**Calculated minimum direct gaps of crystals that contain indium**

Using GPAW at the LDA level, we obtain the minimum direct gaps of 12 crystals that contain indium, listed in the table. Before these calculations, we relax the crystal structures with PBE+D3(BJ). The column for the mean atomic mass follows from each formula and needs no calculation.

```
crystal             minimum direct gap (eV)  mean atomic mass (u)
InSe (P6_3/mmc)                        0.15                    97
AlGaIn2Se3S (P3m1)                     0.45                    74
AlInO3 (R3m)                           0.66                    38
Ga3In5Se6S2 (P3m1)                     0.32                    83
AlGa4In3Se8 (P3m1)                     0.43                    80
In2SeS (P-3m1)                         0.37                    85
Ga3InSe4 (P3m1)                        0.41                    80
AlGa4In3Te8 (P3m1)                     0.23                   104
GaInS2 (P-3m1)                         0.71                    62
InB3P2N2 (Pmm2)                        0.66                    30
InS (P6_3/mmc)                         0.55                    73
AlGa4In3S8 (P3m1)                      0.99                    57
```

- AlGa4In3S8 gives the largest minimum direct gap, 0.99 eV. At the other end, InSe gives 0.15 eV.
- In most cases a larger minimum direct gap comes with a lower mean atomic mass.
- A comparison of AlGa4In3S8 and InB3P2N2 runs against this tendency. AlGa4In3S8 has the larger minimum direct gap of the two (0.99 eV against 0.66 eV), while its mean atomic mass (57 u) is higher than that of InB3P2N2 (30 u).
- For the 6 crystals that contain selenium, the mean minimum direct gap is 0.35 eV, compared with 0.63 eV for the rest.
- Going down the group in the series AlGa4In3S8 0.99 eV, AlGa4In3Se8 0.43 eV, AlGa4In3Te8 0.23 eV, we see the minimum direct gap decrease step by step.